## Status of the density and density of states near the Fermi level calculations for elemental crystals

This report covers 14 elemental crystals. For each of them I calculated the density and density of states near the Fermi level with optB88-vdW in CP2K 2026.2, and the table gives the values.

```
crystal       density (g/cm³)  DOS within 0.2 eV of the Fermi level (states/eV per atom)
Ti (hcp)                4.640                                                        1.2
Sn (diamond)            5.267                                                        0.1
Mo (fcc)                9.861                                                        1.3
Hf (fcc)               13.264                                                        1.5
Li (bcc)                0.570                                                        0.5
Nb (hcp)                8.212                                                        1.4
V (bcc)                 6.337                                                        1.8
Au (fcc)               18.222                                                        0.3
Al (fcc)                2.692                                                        0.4
Ta (fcc)               16.070                                                        1.2
Zr (bcc)                6.694                                                        1.6
Au (hcp)               18.193                                                        0.3
Ru (hcp)               12.126                                                        0.8
Mo (bcc)               10.076                                                        0.6
```

I see no clear relation between density of states near the Fermi level and density in this table.